The formation energy and volume per atom of 8 crystals of three elements were calculated with PBEsol in VASP 6.6.1 and are gathered in the table that follows. The mean atomic mass in the table is not a calculated result but follows directly from the chemical formula.

\begin{tabular}{lrrr}
\hline
crystal & formation energy (eV/atom) & volume per atom (Å³) & mean atomic mass (u) \\
\hline
Zr3SiO4 (Imm2) & -2.23 & 12.418 & 45.7 \\
Zr5MoN6 (P-6m2) & -1.62 & 11.435 & 53.0 \\
TiTa5C6 (C2/m) & -0.74 & 10.814 & 85.4 \\
Al3Pt4Ir (P3m1) & -0.62 & 14.554 & 131.7 \\
Cd2SeS (Cm) & -0.58 & 26.483 & 84.0 \\
VNiPt (C2/c) & -0.45 & 12.652 & 101.6 \\
Ge3SnSe4 (Cm) & -0.29 & 22.955 & 81.6 \\
WSb2S6 (Aea2) & -0.20 & 22.994 & 68.9 \\
\hline
\end{tabular}

The volume per atom ranges from 10.814 Å³ for TiTa5C6 to 26.483 Å³ for Cd2SeS. The formation energy and the volume per atom move largely in step, and a larger volume per atom is found mostly among the crystals whose formation energy is higher. Among the crystals that break the pattern are TiTa5C6 and Zr3SiO4, where a higher formation energy for TiTa5C6 (-0.74 eV/atom against -2.23 eV/atom) goes with a smaller volume per atom (10.814 Å³ against 12.418 Å³).